### Films with (0001) faces that contain cobalt: calculated mean nearest-neighbour distance, net spin moment per atom and surface energy

For 8 films with (0001) faces that contain cobalt, the mean nearest-neighbour distance, net spin moment per atom and surface energy were calculated with PBEsol using VASP, and the results are given below.

\begin{tabular}{lrrrrr}
\hline
crystal & crystal structure & film & mean nearest-neighbour distance (Å) & net moment per atom (μB) & surface energy (J/m²) \\
\hline
Co2Ni(0001) & CdI2 type & 18.0 Å & 2.42 & 1.30 & 2.7 \\
FeCo2(0001) & P-3m1 & 18.2 Å & 2.45 & 1.91 & 2.6 \\
Co(0001) & P6\_3/mmc & 6.0 Å & 2.41 & 1.62 & 2.5 \\
TiCoO3(0001) & R-3 & 9.2 Å & 1.88 & 0.60 & 0.9 \\
GaCo3(0001) & P6\_3/mmc & 4.0 Å & 2.40 & 1.14 & 1.9 \\
CoNi3(0001) & P6\_3/mmc & 8.0 Å & 2.41 & 0.94 & 2.3 \\
CoNi2(0001) & CdI2 type & 6.0 Å & 2.42 & 1.06 & 2.2 \\
Co3Mo(0001) & P6\_3/mmc & 4.0 Å & 2.37 & 0.49 & 2.9 \\
\hline
\end{tabular}

The net spin moment per atom generally follows the mean nearest-neighbour distance: a larger mean nearest-neighbour distance mostly comes with a larger net spin moment per atom. Against this tendency, CoNi2(0001) combines a larger mean nearest-neighbour distance than Co(0001) (2.42 Å against 2.41 Å) with a net spin moment per atom that is smaller (1.06 μB against 1.62 μB). Of all entries, FeCo2(0001) has the largest net spin moment per atom, 1.91 μB, and Co3Mo(0001) the smallest, 0.49 μB.